Gap between filled and empty levels and change in volume per atom for strontium-doped crystals that contain oxygen

For 13 strontium-doped crystals that contain oxygen, the table gives the gap between filled and empty levels and change in volume per atom, as calculated with PBEsol in Quantum ESPRESSO.

```
crystal,crystal structure,defect,gap between filled and empty levels (eV),change in volume (%)
Na6S2ClO8F,Fm-3m,"Sr-doped, cell of 36 atoms",0.0,4.084
InGaZnO4,R3m,"Sr-doped, cell of 28 atoms",0.0,2.770
YNbO4,P2_1,"Sr-doped, cell of 24 atoms",0.0,2.119
K3GaO3,C2/m,"Sr-doped, cell of 28 atoms",0.0,1.961
LaAlO3,R-3c,"Sr-doped, cell of 40 atoms",0.0,-0.069
LaYAl2O6,Imm2,"Sr-doped, cell of 40 atoms",0.0,-0.084
BaZrO3,cubic perovskite,"Sr-doped, cell of 40 atoms",3.2,-0.483
Ba2ZrHfO6,Fm-3m,"Sr-doped, cell of 40 atoms",3.4,-0.496
LaCrO3,R-3c,"Sr-doped, cell of 40 atoms",0.0,-0.692
BaAlBO3F2,P-62c,"Sr-doped, cell of 48 atoms",6.2,-1.443
PbTiO3,P4mm,"Sr-doped, cell of 40 atoms",1.7,-1.569
BaO2,I4/mmm,"Sr-doped, cell of 24 atoms",2.1,-1.859
Ba4Ta2O9,P6_3/m,"Sr-doped, cell of 30 atoms",4.2,-3.509
```

In most cases, the crystal with the larger gap between filled and empty levels has the smaller change in volume per atom. An exception: the gap between filled and empty levels of Sr-doped Ba2ZrHfO6 is larger than that of Sr-doped PbTiO3 (3.4 eV against 1.7 eV), but its change in volume per atom is larger (-0.496 % against -1.569 %). Sr-doped BaZrO3 and Sr-doped LaCrO3 also depart from the tendency: the gap between filled and empty levels of Sr-doped BaZrO3, 3.2 eV, is larger than that of Sr-doped LaCrO3, 0.0 eV, but the change in volume per atom of Sr-doped BaZrO3, -0.483 %, is larger than that of Sr-doped LaCrO3, -0.692 %. Of all entries, Sr-doped Na6S2ClO8F has the largest change in volume per atom and Sr-doped Ba4Ta2O9 the smallest: 4.084 % and -3.509 %. Mean change in volume per atom: -1.558 % for the 5 crystals that contain barium, 1.065 % for the rest.